Calculated longitudinal speed of sound and mean nearest-neighbour distance of crystals that contain magnesium

This table gathers calculated values of the longitudinal speed of sound and mean nearest-neighbour distance for 15 crystals that contain magnesium. All of them come from SevenNet-l3i5 calculations run in SevenNet.

```
crystal	structure	longitudinal speed of sound (km/s)	mean nearest-neighbour distance (Å)
Mg3ZnO4	P4/mmm	7.89	2.13
Mg6TeSO12	R-3	7.64	1.89
MgZn2SiO5	P4/nmm	7.06	1.82
MgAlInO4	R3m	7.02	1.96
Mg6WTeO12	R-3	6.51	1.97
Mg4Cd3O7	R-3m	6.38	2.23
MgZnGeSnO6	R3	6.11	1.97
K2MgZnF6	Fm-3m	5.92	2.20
Mg2SiSnO6	Cc	5.62	1.85
MgSb2O6	C2/m	5.35	1.97
Ca3MgO	Pm-3m	5.25	2.72
Mg2TeSe	P4/nmm	4.15	2.72
MgAg2SnS4	Ama2	4.07	2.47
Li3Mg2In2Ni	P-4m2	3.88	2.78
Mg2Cd3Te4Se	Cm	3.29	2.76
```

The two properties tend to move in opposite directions: where the mean nearest-neighbour distance is larger, the longitudinal speed of sound is usually lower. The comparison between Mg3ZnO4 and Mg2SiSnO6 departs from this pattern, since Mg3ZnO4 has the larger mean nearest-neighbour distance, 2.13 Å against 1.85 Å, while its longitudinal speed of sound is higher, 7.89 km/s against 5.62 km/s. Among all entries, Li3Mg2In2Ni shows the largest mean nearest-neighbour distance and MgZn2SiO5 the smallest mean nearest-neighbour distance, with values of 2.78 Å and 1.82 Å respectively.